### Maximum zone-centre phonon frequency without LO shift and elastic constant C33 of crystals that contain molybdenum

This table contains 10 crystals that contain molybdenum. Their maximum zone-centre phonon frequency without LO shift and elastic constant C33 were computed with PET-OMat-S in UPET.

| crystal | max. phonon at Γ, no LO shift (cm⁻¹) | C33 (GPa) |
|---|---|---|
| Al2Mo (I4/mmm) | 335.00 | 224 |
| TaNbMo (P3m1) | 201.91 | 239 |
| TiMo2 (I4/mmm) | 251.73 | 274 |
| NiCuMo (P3m1) | 253.37 | 308 |
| CrMoCN (R3m) | 677.15 | 311 |
| Ta3Mo3Si2C4 (P3m1) | 652.87 | 350 |
| Ti3MoSi2 (P-3m1) | 374.56 | 365 |
| WMoSi2C4 (P3m1) | 786.59 | 458 |
| VMoN2 (P3m1) | 698.39 | 473 |
| CrW2MoN4 (P3m1) | 610.36 | 662 |

With 786.59 cm⁻¹, the maximum zone-centre phonon frequency without LO shift of WMoSi2C4 is the highest in the table. That of TaNbMo, 201.91 cm⁻¹, is the lowest. As a rule, crystals whose elastic constant C33 is higher also have a higher maximum zone-centre phonon frequency without LO shift. The tendency is not followed by TiMo2 and Al2Mo. Although the elastic constant C33 of TiMo2 is higher (274 GPa against 224 GPa), its maximum zone-centre phonon frequency without LO shift is lower than that of Al2Mo (251.73 cm⁻¹ against 335.00 cm⁻¹). A similar exception is presented by Ti3MoSi2 in comparison with CrMoCN. Although a higher elastic constant C33 is computed for Ti3MoSi2 (365 GPa, against 311 GPa for CrMoCN), a maximum zone-centre phonon frequency without LO shift of 374.56 cm⁻¹ is obtained, which is lower than the value of 677.15 cm⁻¹ for CrMoCN. NiCuMo and CrMoCN are nearly alike in elastic constant C33 (308 GPa and 311 GPa) yet differ clearly in maximum zone-centre phonon frequency without LO shift (253.37 cm⁻¹ and 677.15 cm⁻¹).